Formation energy and density of states near the Fermi level of crystals of space group I4/mcm

We calculated the formation energy and density of states near the Fermi level of 18 crystals of space group I4/mcm with r2SCAN, using the unnamed code. The table collects the results. The mean atomic mass is read off the formula. It is not an output of the calculations.

```
crystal  formation energy (eV/atom)  DOS within 0.2 eV of the Fermi level (states/eV per atom)  mean atomic mass (u)
Nb2Ni                       -0.1726                                                       1.09                    82
Zr2Al                       -0.3685                                                       1.01                    70
Hf2Co                       -0.2147                                                       0.94                   139
Ta2Ni                       -0.2482                                                       0.87                   140
Ta2Co                       -0.1861                                                       0.84                   140
Mn2B                        -0.1464                                                       0.77                    40
VSb2                        -0.0590                                                       0.71                    98
Ni2B                        -0.2878                                                       0.58                    43
In2Ni                       -0.1416                                                       0.42                    96
AgSi2                        0.6823                                                       0.41                    55
CoGe2                        0.0504                                                       0.40                    68
CuSi2                        0.3939                                                       0.39                    40
Na2Ga                       -0.0532                                                       0.37                    39
Na2Zn                        0.0393                                                       0.35                    37
Al2Cu                       -0.1641                                                       0.32                    39
LiSi2                        0.4185                                                       0.32                    21
CuAg2                        0.1198                                                       0.29                    93
Zn2Ag                        0.1603                                                       0.27                    80
```

The formation energy ranges from -0.3685 eV/atom for Zr2Al up to 0.6823 eV/atom for AgSi2. Crystals with a higher formation energy mostly have a lower density of states near the Fermi level.

Al2Cu and AgSi2 are one counterexample. The formation energy of AgSi2 (0.6823 eV/atom) is higher than that of Al2Cu (-0.1641 eV/atom), but the density of states near the Fermi level of AgSi2 (0.41 states/eV per atom) is higher than that of Al2Cu (0.32 states/eV per atom). If we group by whether the crystals contain silicon, the 3 that do average 0.4982 eV/atom in formation energy, and the others -0.1115 eV/atom.